# Calculated band gaps of crystals that contain oxygen

We calculated the band gaps of 18 crystals that contain oxygen using LDA as implemented in GPAW 26.7.0. The table below collects the values. The structures used here had first been relaxed with r2SCAN. The mean atomic mass in the table was not a result of the calculations. It followed directly from the chemical formula.

```
crystal             mean atomic mass (u)  band gap (eV)
Y2TaAs3O (Immm)                     85.6           0.00
HfWO5 (I4mm)                        63.2           1.42
Ta2O5 (Pbam)                        63.1           2.92
MgBi2O6 (P-42_1m)                   59.8           0.00
LaCuO2 (R-3m)                       58.6           2.46
TaRuO4 (Pmmm)                       57.7           0.00
In2O3 (P2_1/m)                      55.5           0.32
TaNbIn2O8 (P2)                      52.6           3.28
HfGeO4 (Cmmm)                       52.5           1.49
ZnCdO2 (P3m1)                       52.4           0.00
LaLuAl2O6 (P-3m1)                   46.4           3.25
Sr2TiSnO6 (Fm-3m)                   43.8           3.09
Sr2NbGaO6 (Fm-3m)                   43.4           3.30
Sr2ZrTiO6 (P4/mmm)                  41.0           2.30
LaYSi2O7 (C2)                       36.0           4.58
LiNbO3 (R3c)                        29.6           3.51
KSrCO3F (P-6m2)                     29.4           3.87
Na6SbAsO8 (P23)                     28.9           2.56
```

Where the band gap was larger, the mean atomic mass was usually lower. One exception was Ta2O5 compared with ZnCdO2. Its band gap was larger, at 2.92 eV versus 0.00 eV, but its mean atomic mass, at 63.1 u, was higher than the 52.4 u of ZnCdO2.

TaNbIn2O8 and Sr2ZrTiO6 likewise went against the trend. With 3.28 eV, TaNbIn2O8 had a larger band gap than Sr2ZrTiO6 with 2.30 eV, while the mean atomic mass of TaNbIn2O8, 52.6 u, was higher than that of Sr2ZrTiO6, 41.0 u. Averaged over the 3 crystals that contain lanthanum, the band gap came to 3.43 eV. For the others it was 1.87 eV.

These results did not reveal which crystals could be made in practice. Some of them existed only on paper.